The unnamed code was used with r2SCAN for all entries. The table holds density of states near the Fermi level and defect formation energy. It covers 12 point defects in crystals that contain molybdenum.

| crystal | crystal structure | defect | DOS within 0.4 eV of the Fermi level (states/eV per atom) | defect formation energy (eV) |
|---|---|---|---|---|
| Sr4AlMoO8 | Cmmm | Al interstitial, cell of 29 atoms | 0.09 | 1.4 |
| NbAl10Mo | R-3 | Mo-on-Nb antisite, cell of 48 atoms | 0.20 | 0.0 |
| Al8Mo3 | C2/m | Mo vacancy (12-fold site), cell of 32 atoms | 0.21 | 1.0 |
| ReMoTe2S2 | Imm2 | Te vacancy (next to 1 Mo and 2 Re), cell of 23 atoms | 0.37 | 2.1 |
| WMoB | P3m1 | B interstitial, cell of 28 atoms | 0.39 | 0.1 |
| CrMo3N4 | P-6m2 | Cr vacancy, cell of 31 atoms | 0.41 | 1.2 |
| W6Mo | C2/m | W vacancy (next to 1 Mo and 7 W), cell of 27 atoms | 0.46 | 3.6 |
| Ti2MoSi2 | P4/mbm | Mo vacancy, cell of 39 atoms | 0.48 | 2.9 |
| ZrTi3Mo4Si8 | C2 | Zr-on-Ti antisite (site 1 of 2), cell of 32 atoms | 0.55 | 0.1 |
| Ti3MoN2 | Imm2 | B interstitial, −3% biaxial strain in the (001) plane, cell of 31 atoms | 0.56 | -0.6 |
| WMo8 | I4/mmm | W-on-Mo antisite (next to 6 Mo and 2 W), cell of 27 atoms | 0.57 | 0.0 |
| RuMo | WC type | Mo-on-Ru antisite, +1.2% biaxial strain in the (0001) plane, cell of 36 atoms | 0.95 | 1.0 |

The top value of the density of states near the Fermi level belongs to the Mo-on-Ru antisite in RuMo: 0.95 states/eV per atom. The bottom value belongs to the Al interstitial in Sr4AlMoO8: 0.09 states/eV per atom. The density of states near the Fermi level and the defect formation energy show no clear relation in this table. 3 of the crystals contain aluminium. Their mean density of states near the Fermi level is 0.17 states/eV per atom. For the others it is 0.53 states/eV per atom.

The defects are neutral. Their energies refer to atoms exchanged with the pure elements.